**Computed mean nearest-neighbour distance, density of states near the Fermi level and work function of films that contain titanium**

The table contains 11 films that contain titanium together with their mean nearest-neighbour distance, density of states near the Fermi level and work function, which were calculated with PBE in CP2K.

```
crystal        crystal structure                    film  mean nearest-neighbour distance (Å)  DOS within 0.2 eV of the Fermi level (states/eV per atom)  work function (eV)
TiCuO2(11-20)               R-3m                   5.8 Å                                1.921                                                        0.7                 3.3
TiMoN2(11-20)              P-6m2                   7.2 Å                                2.041                                                        0.8                 4.0
TiN(001)               rock salt                  12.6 Å                                2.078                                                        0.4                 3.0
ZrTiN2(110)               P4/mmm                  11.1 Å                                2.170                                                        0.4                 2.5
TiAlCo2(110)                   –  8 Å, Ti at the surface                                2.437                                                        0.9                 4.5
TiSi(001)                   Pnma                   4.9 Å                                2.474                                                        1.2                 4.2
HfTiSi2(010)              P2_1/m                   5.5 Å                                2.499                                                        0.5                 4.0
ZrTiSi2(100)                   –  7 Å, Ti at the surface                                2.509                                                        0.6                 3.7
Ti2NiPt(100)                   –  9 Å, Ni at the surface                                2.564                                                        1.3                 4.0
TiRh2W(110)               P4/mmm                   5.9 Å                                2.598                                                        1.0                 4.3
TiW2(001)                   Fmmm                   6.7 Å                                2.710                                                        1.0                 5.2
```

The work function ranged from 2.5 eV for ZrTiN2(110) to 5.2 eV for TiW2(001). I found that a higher density of states near the Fermi level usually went together with a larger work function.

Ti2NiPt(100) and TiAlCo2(110) went against this. With 1.3 states/eV per atom, Ti2NiPt(100) had a higher density of states near the Fermi level than TiAlCo2(110), which had 0.9 states/eV per atom. Even so, the work function of Ti2NiPt(100), 4.0 eV, was smaller than that of TiAlCo2(110), 4.5 eV. A second departure from the tendency appeared for TiCuO2(11-20) against HfTiSi2(010). The higher density of states near the Fermi level belonged to TiCuO2(11-20) (0.7 states/eV per atom, compared with 0.5 states/eV per atom for HfTiSi2(010)), but the work function we calculated for TiCuO2(11-20) (3.3 eV) is smaller than that for HfTiSi2(010) (4.0 eV). Splitting the table into the 3 crystals that contain nitrogen and the rest gave a mean work function of 3.2 eV for the first group and 4.2 eV for the second.